Band gap and volume per atom across a set of crystals that contain iodine

Here we look at 7 crystals that contain iodine. For each one, the band gap and volume per atom were computed with PBE, using GPAW, and the results are collected in the table.

```
crystal	structure	band gap (eV)	volume per atom (Å³)
Cs3Sb2I9	P-3m1	1.6	49.401
BaICl	half-Heusler	4.5	41.842
Rb2IBr	P4/mmm	3.3	41.098
Ba2I2O	Ibam	3.1	37.627
Cu2HgI4	P-42m	0.3	35.365
Pb2IN	R-3m	0.0	26.347
Ni2AsI	P-6m2	0.0	18.218
```

A crystal with a larger volume per atom will, more often than not, also have a larger band gap. Cs3Sb2I9 and Rb2IBr run against this tendency. Cs3Sb2I9 has the larger volume per atom of the two (49.401 Å³ and 41.098 Å³), while its band gap is smaller (1.6 eV and 3.3 eV). For volume per atom, the table runs from 18.218 Å³ for Ni2AsI up to 49.401 Å³ for Cs3Sb2I9.

Band gaps calculated with PBE are usually smaller than measured ones.